# Films that contain nitrogen: surface energy and mean nearest-neighbour distance

This covers 9 films that contain nitrogen. For each one the table gives surface energy and mean nearest-neighbour distance, calculated with PET-OMAD-S in UPET 0.3.1.

| crystal | crystal structure | film | surface energy (J/m²) | mean nearest-neighbour distance (Å) |
|---|---|---|---|---|
| Ga2AsN(11-20) | P3m1 | 5.4 Å | 0.39 | 2.03 |
| B6AsP2N3(10-10) | P31m | 4.3 Å | 0.58 | 1.60 |
| ZnSnN2(11-20) | P-6m2 | 5.5 Å | 1.09 | 2.05 |
| Zr4HfN5(010) | Immm | 6.8 Å | 1.42 | 2.22 |
| Ga2CuSiN4(11-20) | P-6m2 | 6.4 Å | 1.83 | 1.83 |
| InAlN2(010) | Pna2_1 | 13.3 Å | 1.83 | 1.93 |
| Ta2CN(11-20) | P3m1 | 6.5 Å | 1.84 | 1.99 |
| ZrMoN2(11-20) | P-6m2 | 4.5 Å | 1.84 | 2.03 |
| Zr2HfN3(10-10) | P-3m1 | 5.6 Å | 2.85 | 2.09 |

Zr4HfN5(010) has the largest mean nearest-neighbour distance, at 2.22 Å. B6AsP2N3(10-10) has the smallest, at 1.60 Å. I looked for a relation between mean nearest-neighbour distance and surface energy. In this table there isn't a clear one.